### Density and mean nearest-neighbour distance computed for a set of crystals of three elements

The table lists density and mean nearest-neighbour distance for 15 crystals of three elements, calculated with PBE+D3(BJ) in the unnamed plane-wave code. The mean atomic mass in the table comes from the formula of each crystal rather than from the calculations.

```
crystal	structure	density (g/cm³)	mean nearest-neighbour distance (Å)	mean atomic mass (u)
ZrVS4	P-3m1	3.9	2.4608	45.07
GaIn3Se4	Pm	5.4	2.5856	91.26
HfSnSe4	P2/m	6.7	2.6886	102.18
Mo2TeSe3	P-3m1	7.4	2.5615	92.74
CdSiN2	P-6m2	4.9	1.9472	42.13
MgSnO3	P4mm	4.6	2.0131	38.20
Pt2SnSe6	R-3	8.4	2.5501	109.19
CaMgCl4	P-3m1	2.3	2.6271	34.36
YZrCl2	R3m	4.2	2.6874	62.76
InAuI4	R-3m	6.8	3.0093	136.56
Al3B5P8	Pm	2.7	1.9845	23.92
Zn3In2O6	P3m1	6.1	2.0135	47.43
GaAlN2	P-4m2	4.7	1.9100	31.18
NbI2O	C2	5.6	2.3427	90.68
SnTeS	P3m1	5.8	2.7454	92.79
```

Among these crystals, InAuI4 has the largest mean nearest-neighbour distance, 3.0093 Å, and GaAlN2 has the smallest, 1.9100 Å. Crystals with a higher mean atomic mass tend to have a larger mean nearest-neighbour distance as well, though not in every case. A departure from this pattern is seen for NbI2O and CaMgCl4. Their mean atomic masses are 90.68 u and 34.36 u, so NbI2O has the higher mean atomic mass, but the mean nearest-neighbour distances are 2.3427 Å and 2.6271 Å, so the mean nearest-neighbour distance of NbI2O is smaller. The comparison of Pt2SnSe6 with YZrCl2 also runs against the tendency. The mean atomic mass of Pt2SnSe6 is higher (109.19 u versus 62.76 u), but its mean nearest-neighbour distance is smaller (2.5501 Å versus 2.6874 Å).